The table below gives the maximum shift of a host atom and outward shift of the neighbours of 18 zinc vacancies. All values were obtained from MACE-MPA-0+D3(BJ) calculations carried out in MACE.

| crystal | crystal structure | defect | max. shift of a host atom (Å) | mean outward shift of neighbours (Å) |
|---|---|---|---|---|
| ZnGeN2 | R3m | Zn vacancy, −0.8% biaxial strain in the (0001) plane, cell of 27 atoms | 0.08 | -0.03 |
| MgZn3Te4 | I-42m | Zn vacancy (site 2 of 2), cell of 31 atoms | 0.24 | -0.23 |
| TiZn | CsCl type | Zn vacancy, cell of 31 atoms | 0.12 | -0.12 |
| Zn3CdO4 | P3m1 | Zn vacancy (site 1 of 3), cell of 31 atoms | 0.28 | 0.16 |
| Zn2CdO3 | P3m1 | Zn vacancy (site 2 of 2), cell of 23 atoms | 0.17 | 0.17 |
| Zn4Si3GeN8 | P1 | Zn vacancy (site 1 of 4), cell of 31 atoms | 0.10 | 0.09 |
| ZnCdSn2O6 | R3 | Zn vacancy, cell of 39 atoms | 0.16 | 0.08 |
| MgZn2Cd3S6 | P3m1 | Zn vacancy (site 2 of 2), cell of 35 atoms | 0.31 | -0.03 |
| ZnO | zinc blende | Zn vacancy, cell of 31 atoms | 0.13 | 0.13 |
| Zn5Te3S2 | R3m | Zn vacancy (site 2 of 5), cell of 29 atoms | 0.30 | -0.26 |
| Ba2ZnWO6 | Fm-3m | Zn vacancy, cell of 39 atoms | 0.10 | 0.05 |
| CdZnS2 | P3m1 | Zn vacancy, cell of 35 atoms | 0.23 | -0.06 |
| Zn3Cd2SeS4 | R3m | Zn vacancy (site 3 of 3), cell of 29 atoms | 0.15 | -0.02 |
| Mg2ZnCdTe4 | P1 | Zn vacancy (site 1 of 2), cell of 31 atoms | 0.20 | -0.13 |
| Mg2ZnO3 | P-3m1 | Zn vacancy, cell of 23 atoms | 0.08 | 0.07 |
| ZnN6 | C2 | Zn vacancy, cell of 27 atoms | 0.60 | 0.20 |
| MgZnO2 | P3m1 | Zn vacancy, −1% biaxial strain in the (0001) plane, cell of 35 atoms | 0.41 | 0.18 |
| ZnSnO3 | R32 | Zn vacancy, cell of 39 atoms | 0.15 | 0.10 |

For the crystals in the table, the maximum shift of a host atom and the outward shift of the neighbours appear to be unrelated.